Computed band gap, ionisation energy and electron affinity for films with (0001) faces

Using PBE in CP2K, we calculated the band gap, ionisation energy and electron affinity of 11 films with (0001) faces, and the results are listed below. For the record, PBEsol was used to relax the crystal structures before these values were calculated.

| crystal | crystal structure | film | band gap (eV) | ionisation energy (eV) | electron affinity (eV) |
|---|---|---|---|---|---|
| In2O3(0001) | R-3c | 9.7 Å | 1.5 | 6.6 | 5.1 |
| GaInO3(0001) | R-3 | 4.7 Å | 1.4 | 5.3 | 4.0 |
| SnO2(0001) | P3_221 | 6.3 Å | 1.6 | 7.7 | 6.2 |
| Mg2Pt3O8(0001) | R-3m | 4.8 Å | 1.7 | 4.3 | 2.7 |
| Ga2O3(0001) | R-3c | 13.4 Å | 2.8 | 7.0 | 4.2 |
| Sr3GaN3(0001) | P6_3/m | 10.7 Å | 0.8 | 3.4 | 2.6 |
| TiNiO3(0001) | R-3 | 9.0 Å | 0.8 | 7.3 | 6.5 |
| Li3Bi(0001) | P6_3/mmc | 12.7 Å | 0.7 | 3.0 | 2.3 |
| Sr3AlN3(0001) | P6_3/m | 13.3 Å | 0.7 | 3.3 | 2.7 |
| Ge(0001) | P6_3/mmc | 13.1 Å, H-capped | 0.2 | 4.3 | 4.1 |
| SiO2(0001) | P3_221 | 9.1 Å | 4.0 | 8.4 | 4.4 |

A larger band gap mostly comes with a higher ionisation energy in this table, though not in every case. Counterexample: Mg2Pt3O8(0001), band gap 1.7 eV, ionisation energy 4.3 eV, against TiNiO3(0001), band gap 0.8 eV, ionisation energy 7.3 eV. The band gap is larger for Mg2Pt3O8(0001), the ionisation energy lower. The 7 crystals that contain oxygen have a mean band gap of 2.0 eV. The rest average 0.6 eV. At the top end of the band gap range sits SiO2(0001) with 4.0 eV, and at the bottom end sits Ge(0001) with 0.2 eV.